## Computed values for films with (010) faces that contain germanium: electron affinity, band gap and ionisation energy

These are my PBEsol results from VASP for 11 films with (010) faces that contain germanium, listing the electron affinity, band gap and ionisation energy of each.

```
crystal,crystal structure,film,electron affinity (eV),band gap (eV),ionisation energy (eV)
Ge5Te2Se2S(010),Cm,4.0 Å,3.710,1.33,5.043
Ge5Sn(010),Imm2,"6.2 Å, H-capped",3.779,0.55,4.327
MgGeN2(010),Pna2_1,6.6 Å,3.436,2.02,5.461
SiGeSn2O8(010),Cmm2,9.6 Å,6.413,0.75,7.163
Ge2SnN4(010),P2_1/m,8.0 Å,5.554,0.26,5.816
Si2Ge(010),C2/m,"7.8 Å, H-capped",3.544,1.08,4.626
Si4GeC3(010),Cm,8.0 Å,4.293,0.53,4.820
Ge2PNO(010),Cc,6.2 Å,4.377,1.28,5.660
HfGeN2O(010),Cc,12.3 Å,2.977,1.90,4.874
MgCd3Ge4N8(010),–,"14 Å, Mg at the surface",4.413,1.10,5.511
GeSe2(010),Fdd2,15.7 Å,4.504,1.32,5.824
```

I get the largest electron affinity for SiGeSn2O8(010), 6.413 eV, and the smallest electron affinity for HfGeN2O(010), 2.977 eV. I see a tendency for a higher ionisation energy to come with a larger electron affinity, with a few entries that don't follow it. I'd point to MgGeN2(010) and Ge5Sn(010) as one exception. The ionisation energy is 5.461 eV for MgGeN2(010) and 4.327 eV for Ge5Sn(010), while the electron affinity is 3.436 eV for MgGeN2(010) and 3.779 eV for Ge5Sn(010), so the electron affinity of MgGeN2(010) is smaller despite its higher ionisation energy. The mean electron affinity is 5.249 eV among the 3 crystals that contain tin, against 3.907 eV among those that don't.